**Electron affinity and minimum direct gap of films with (11-20) faces that contain arsenic**

For 12 films with (11-20) faces that contain arsenic, electron affinity and minimum direct gap were calculated with PBE using CP2K. The results are given below. Structural relaxation was performed separately, with PBEsol.

```
crystal              crystal structure   film  electron affinity (eV)  minimum direct gap (eV)
BaSrHgAs2(11-20)                  P3m1  6.9 Å                   2.905                     1.00
GaInAsN(11-20)                    P3m1  3.8 Å                   3.487                     1.86
GaIn4SbAs4(11-20)                  R3m  4.3 Å                   3.623                     1.66
Mg2AsI(11-20)                     P3m1  8.2 Å                   3.643                     1.33
GaInSbAs(11-20)                    R3m  8.6 Å                   3.730                     0.90
Ga3SbAs2(11-20)                   P3m1  4.1 Å                   3.750                     1.58
Al3Ga2As3P2(11-20)                 R3m  4.0 Å                   3.824                     2.09
In3Sb2As(11-20)                   P3m1  9.0 Å                   3.898                     0.77
Al3Ga2Sb2As3(11-20)                R3m  8.3 Å                   4.102                     1.22
B3BiSbAs(11-20)                   P3m1  7.3 Å                   4.272                     0.64
GaIn2SbAs2(11-20)                 P3m1  6.5 Å                   4.513                     0.50
ZnGeAs2(11-20)                     R3m  8.0 Å                   4.621                     0.51
```

In general, where the minimum direct gap is larger, the electron affinity is smaller. Al3Ga2As3P2(11-20) and BaSrHgAs2(11-20) deviate from this tendency. Al3Ga2As3P2(11-20) has the larger minimum direct gap of the two (2.09 eV against 1.00 eV), yet its electron affinity is larger than that of BaSrHgAs2(11-20) (3.824 eV against 2.905 eV). Of all entries, ZnGeAs2(11-20) has the largest electron affinity, 4.621 eV, and BaSrHgAs2(11-20) the smallest, 2.905 eV.